# Crystals of space group P2 compared by shear modulus, bulk modulus, minimum optical phonon frequency and maximum zone-centre phonon frequency without LO shift

Calculated values of shear modulus, bulk modulus, minimum optical phonon frequency and maximum zone-centre phonon frequency without LO shift for 12 crystals of space group P2 follow. All runs used MACE-MPA-0 in MACE 0.3.16.

<table>
<tr><th>crystal</th><th>shear modulus (GPa)</th><th>bulk modulus (GPa)</th><th>min. optical phonon at Γ (cm⁻¹)</th><th>max. phonon at Γ, no LO shift (cm⁻¹)</th></tr>
<tr><td>Hf2TiTaO8</td><td>41.7</td><td>161.1</td><td>73.7</td><td>712.2</td></tr>
<tr><td>Zn2TeSe</td><td>26.6</td><td>58.3</td><td>49.8</td><td>201.4</td></tr>
<tr><td>TiTaVSi6</td><td>138.2</td><td>197.3</td><td>143.3</td><td>408.6</td></tr>
<tr><td>HfTi3Si6Ge2</td><td>93.9</td><td>149.2</td><td>92.4</td><td>336.7</td></tr>
<tr><td>HfSiGePbO8</td><td>82.7</td><td>185.8</td><td>107.2</td><td>711.5</td></tr>
<tr><td>LuTa2AlO8</td><td>63.5</td><td>181.7</td><td>84.6</td><td>799.4</td></tr>
<tr><td>ZrHfNb2O8</td><td>60.9</td><td>190.2</td><td>70.9</td><td>634.4</td></tr>
<tr><td>LaYTa2O8</td><td>57.5</td><td>127.8</td><td>86.8</td><td>762.5</td></tr>
<tr><td>HfTiTaSi6</td><td>118.8</td><td>193.8</td><td>110.6</td><td>378.8</td></tr>
<tr><td>YTaNbInO8</td><td>46.2</td><td>137.8</td><td>91.3</td><td>770.1</td></tr>
<tr><td>Sc2TaNbO8</td><td>65.4</td><td>162.2</td><td>109.3</td><td>789.7</td></tr>
<tr><td>Li6BiSbO8</td><td>48.4</td><td>83.9</td><td>98.5</td><td>643.7</td></tr>
</table>

The shear modulus tends to be higher where the minimum optical phonon frequency is higher. One exception: YTaNbInO8 has a higher minimum optical phonon frequency than ZrHfNb2O8 (91.3 cm⁻¹ against 70.9 cm⁻¹), while its shear modulus is lower (46.2 GPa against 60.9 GPa).